The table below gives density of states near the Fermi level and Fermi velocity for 16 crystals of two elements, calculated with revPBE using ABINIT 10.8.3. Before these calculations, all structures had been relaxed with PBEsol.

| crystal | DOS within 0.2 eV of the Fermi level (states/eV per atom) | mean Fermi velocity (×10⁵ m/s) |
|---|---|---|
| NbN (NiAs type) | 0.197 | 4.759 |
| TlH (rock salt) | 0.237 | 11.288 |
| ZrN (rock salt) | 0.328 | 10.284 |
| SiGe (I-4m2) | 0.362 | 13.209 |
| WP (WC type) | 0.380 | 6.837 |
| MoP (WC type) | 0.385 | 6.271 |
| SiSn (I-4m2) | 0.399 | 12.465 |
| TiN (rock salt) | 0.408 | 7.241 |
| PtSi (I-4m2) | 0.462 | 7.556 |
| AlW2 (Fmmm) | 0.530 | 5.623 |
| PdSi (I-4m2) | 0.538 | 6.743 |
| Al3W (I4/mmm) | 0.648 | 4.019 |
| MoN (wurtzite) | 0.720 | 3.699 |
| Al3Mo (I4/mmm) | 0.746 | 3.199 |
| VN (rock salt) | 0.831 | 4.445 |
| TiW2 (Fmmm) | 0.976 | 4.596 |

The density of states near the Fermi level and the Fermi velocity mostly move in opposite directions: a higher density of states near the Fermi level usually comes with a lower Fermi velocity. SiSn and NbN go against this tendency. SiSn has the higher density of states near the Fermi level of the two (0.399 states/eV per atom against 0.197 states/eV per atom), yet its Fermi velocity (12.465 ×10⁵ m/s) is higher than that of NbN (4.759 ×10⁵ m/s). The mean Fermi velocity is 9.993 ×10⁵ m/s among the 4 crystals that contain silicon and 6.022 ×10⁵ m/s among the others.